**Table of volume per atom, maximum zone-centre phonon frequency without LO shift and minimum direct gap for crystals that contain indium**

The table lists the volume per atom, maximum zone-centre phonon frequency without LO shift and minimum direct gap of 6 crystals that contain indium, calculated with HSE06+D3(BJ) in the unnamed plane-wave code.

\begin{tabular}{lrrr}
\hline
crystal & volume per atom (Å³) & max. phonon at Γ, no LO shift (cm⁻¹) & minimum direct gap (eV) \\
\hline
GaInSeS2 & 22.42 & 400.53 & 2.619 \\
GaInO3 & 12.19 & 742.46 & 3.488 \\
In2Se3 & 26.00 & 248.29 & 1.560 \\
GaInS3 & 21.47 & 406.82 & 2.990 \\
In2S3 & 22.88 & 375.82 & 2.409 \\
In2O3 & 12.11 & 664.77 & 2.430 \\
\hline
\end{tabular}

The maximum zone-centre phonon frequency without LO shift ranges from 248.29 cm⁻¹ for In2Se3 to 742.46 cm⁻¹ for GaInO3. Crystals with a higher maximum zone-centre phonon frequency without LO shift generally have a smaller volume per atom. Take GaInO3 and In2O3. The maximum zone-centre phonon frequency without LO shift of GaInO3 is higher, 742.46 cm⁻¹ against 664.77 cm⁻¹, but its volume per atom, 12.19 Å³, is larger than that of In2O3, 12.11 Å³. In the series In2O3 664.77 cm⁻¹, In2S3 375.82 cm⁻¹, In2Se3 248.29 cm⁻¹, where one element moves down its group of the periodic table, the maximum zone-centre phonon frequency without LO shift falls at each step.